The table below lists the density of states near the Fermi level, volume per atom, Fermi velocity and formation energy of 8 crystals of two elements, all calculated with PBEsol in VASP 6.6.1.

```
crystal	structure	DOS within 0.2 eV of the Fermi level (states/eV per atom)	volume per atom (Å³)	mean Fermi velocity (×10⁵ m/s)	formation energy (eV/atom)
NiAg	P-3m1	1.109	13.7	2.60	0.22
Cr2Al	I4/mmm	0.854	12.2	2.69	-0.12
FeNi2	CdI2 type	0.903	10.6	3.44	-0.01
NiIr	R-3m	1.539	12.4	3.44	0.03
CrRe2	P-3m1	1.031	13.7	4.39	0.20
Al2Re	CdI2 type	0.236	14.3	8.01	-0.12
LiBi	R-3m	0.377	23.4	9.60	-0.36
InSb	Imm2	0.400	26.7	12.19	-0.02
```

Comparing the columns, crystals with a larger volume per atom mostly have a higher Fermi velocity as well. A departure from this is found for NiAg and FeNi2. Although the volume per atom of NiAg is larger (13.7 Å³ versus 10.6 Å³), its Fermi velocity is lower (2.60 ×10⁵ m/s versus 3.44 ×10⁵ m/s).

The volume per atom ranges from 10.6 Å³ for FeNi2 up to 26.7 Å³ for InSb. Among the crystals, 3 contain nickel. Their volume per atom averages 12.2 Å³, and that of the other crystals averages 18.1 Å³.